This brief covers 6 crystals of space group P4_2/mnm that contain selenium. The band gap, density and lattice parameter a in the table come from my r2SCAN calculations in VASP.

| crystal | band gap (eV) | density (g/cm³) | a (Å) |
|---|---|---|---|
| WSe2 | 0.0 | 8.822 | 6.1455 |
| Fe2TeSe6 | 0.0 | 5.646 | 6.0102 |
| ZnSe | 2.0 | 5.013 | 6.8865 |
| TiSe2 | 0.0 | 5.001 | 6.1837 |
| BeSe | 3.3 | 4.045 | 6.2745 |
| MgSe | 3.3 | 3.143 | 7.1540 |

I see a tendency for a larger band gap to go with a larger lattice parameter a. It is not without exceptions. BeSe and ZnSe do not fit the tendency. With 3.3 eV against 2.0 eV, BeSe has the larger band gap, while its lattice parameter a of 6.2745 Å is smaller than the 6.8865 Å of ZnSe. MgSe has the largest lattice parameter a here (7.1540 Å), while Fe2TeSe6 has the smallest (6.0102 Å).